Density of states near the Fermi level and surface energy across films with (100) faces that contain silicon

The table below lists the density of states near the Fermi level and surface energy of 9 films with (100) faces that contain silicon, calculated with PBEsol in Quantum ESPRESSO.

| crystal | crystal structure | film | DOS within 0.2 eV of the Fermi level (states/eV per atom) | surface energy (J/m²) |
|---|---|---|---|---|
| Si2GeC(100) | Pmn2_1 | 4.9 Å | 0.345 | 1.14 |
| NiSi(100) | Pnma | 10.2 Å | 0.431 | 2.42 |
| HfSi(100) | Pnma | 10.3 Å | 0.497 | 2.70 |
| Ru2SiC(100) | P2_1 | 8.8 Å | 0.523 | 2.16 |
| NbWSi4(100) | Cmmm | 4.6 Å | 0.649 | 2.29 |
| NbWMoSi6(100) | Fmm2 | 4.6 Å | 0.671 | 2.32 |
| TiVSi2(100) | Immm | 5.1 Å | 0.760 | 2.08 |
| Cd3Os4Si3(100) | C2/m | 21.0 Å | 0.762 | 1.42 |
| Zr2Si(100) | I4/mcm | 6.6 Å | 0.876 | 2.64 |

The surface energy is highest for HfSi(100), where it reaches 2.70 J/m², and lowest for Si2GeC(100), where it comes to 1.14 J/m². For these crystals, knowing the density of states near the Fermi level tells us little about the surface energy, since the two are not clearly related here. With 0.760 states/eV per atom and 0.762 states/eV per atom, TiVSi2(100) and Cd3Os4Si3(100) hardly differ in density of states near the Fermi level, and yet the surface energy of TiVSi2(100), 2.08 J/m², is clearly distinct from that of Cd3Os4Si3(100), 1.42 J/m².